The change in volume per atom and substitution energy of 12 point defects in crystals that contain phosphorus were calculated with PBE in the unnamed plane-wave code and are tabulated below.

```
crystal      crystal structure                                                               defect  change in volume (%)  substitution energy (eV)
Nb2AsP                    Imm2                                            C-doped, cell of 36 atoms                 -1.90                     2.158
BP                       I-4m2  Ge-doped, +1.5% biaxial strain in the (001) plane, cell of 32 atoms                  1.45                     2.759
Ta2AsP                    Imm2                                           Ge-doped, cell of 36 atoms                  0.62                     1.667
ZnSnP2                   P-4m2                                           Te-doped, cell of 32 atoms                  3.25                     0.663
In6AsP5                   C222                                           Mg-doped, cell of 24 atoms                 -0.63                     0.123
Al2Ga2AsPN2                 P2                                           Si-doped, cell of 32 atoms                  0.34                     1.903
Al4SbAsP2                   Pm                                           Sn-doped, cell of 32 atoms                  1.49                     2.051
TiZn3AgP4                P-43m                                           Te-doped, cell of 36 atoms                  1.27                    -0.830
Ga4In2Sb5P                  Pm                                           Hg-doped, cell of 24 atoms                 -0.62                     0.591
AlGaPN                     R3m                                           Si-doped, cell of 28 atoms                  0.11                     2.125
NbCrP                     Pnma                                           Ni-doped, cell of 24 atoms                 -0.71                    -0.436
Ga2InAs2P                 P3m1                                           Pb-doped, cell of 24 atoms                  1.94                     1.238
```

No consistent connection between substitution energy and change in volume per atom appears in the table. C-doped Nb2AsP has the smallest change in volume per atom (-1.90 %), and Te-doped ZnSnP2 the largest (3.25 %). The energies refer to neutral defects and to the exchange of atoms with the pure elements.